On the mean nearest-neighbour distance, c-axis Drude plasma energy and basal-plane phonon-limited resistivity at 300 K of crystals that contain aluminium

In the table that follows, 18 crystals that contain aluminium are listed together with their mean nearest-neighbour distance, c-axis Drude plasma energy and basal-plane phonon-limited resistivity at 300 K. These values were not measured but calculated, with r2SCAN in the unnamed code.

| crystal | structure | mean nearest-neighbour distance (Å) | c-axis Drude plasma energy (eV) | basal-plane phonon-limited resistivity at 300 K (μΩ cm) |
|---|---|---|---|---|
| Ti2AlN | R3m | 2.26 | 2.90 | 14.7 |
| AlCo2Ge2 | P-3m1 | 2.38 | 3.49 | 12.3 |
| AlNiCu | P3m1 | 2.46 | 7.02 | 8.9 |
| Al3CoNiRu | P3m1 | 2.47 | 4.17 | 8.8 |
| AlNi2Cu | P4/mmm | 2.48 | 5.00 | 10.8 |
| Al3NiCu2 | P4/mmm | 2.51 | 6.46 | 6.8 |
| Al3NiCuRu | P3m1 | 2.51 | 5.44 | 17.2 |
| Al2Ru | P4/mmm | 2.53 | 5.56 | 6.7 |
| Al3NiRh2 | P4/mmm | 2.54 | 4.36 | 9.1 |
| Al3Ru2 | I4/mmm | 2.54 | 3.08 | 6.4 |
| Al3NiPtRu | P4mm | 2.54 | 3.56 | 9.8 |
| AlCu5 | P-62m | 2.55 | 8.82 | 3.9 |
| TaAl3Ru2 | P4mm | 2.58 | 1.96 | 40.0 |
| AlCu | R-3m | 2.59 | 7.32 | 5.3 |
| Ta2Al3Pt | R-3m | 2.64 | 4.22 | 20.3 |
| Al3Cu | I4/mmm | 2.75 | 10.21 | 4.2 |
| TaAl2Rh | P4/mmm | 2.76 | 4.21 | 14.1 |
| TiAl | P-3m1 | 2.78 | 2.53 | 31.5 |

The values of the basal-plane phonon-limited resistivity at 300 K spanned the range between AlCu5, with 3.9 μΩ cm, and TaAl3Ru2, with 40.0 μΩ cm. Crystals with a higher basal-plane phonon-limited resistivity at 300 K tended to have a lower c-axis Drude plasma energy. An exception was found in Al3NiCuRu and Al3Ru2. Although the basal-plane phonon-limited resistivity at 300 K was higher for Al3NiCuRu (17.2 μΩ cm) than for Al3Ru2 (6.4 μΩ cm), the c-axis Drude plasma energy of Al3NiCuRu was higher: 5.44 eV against 3.08 eV. Averaged over the 3 crystals that contain tantalum, the basal-plane phonon-limited resistivity at 300 K came to 24.8 μΩ cm, against 10.4 μΩ cm for the remaining crystals.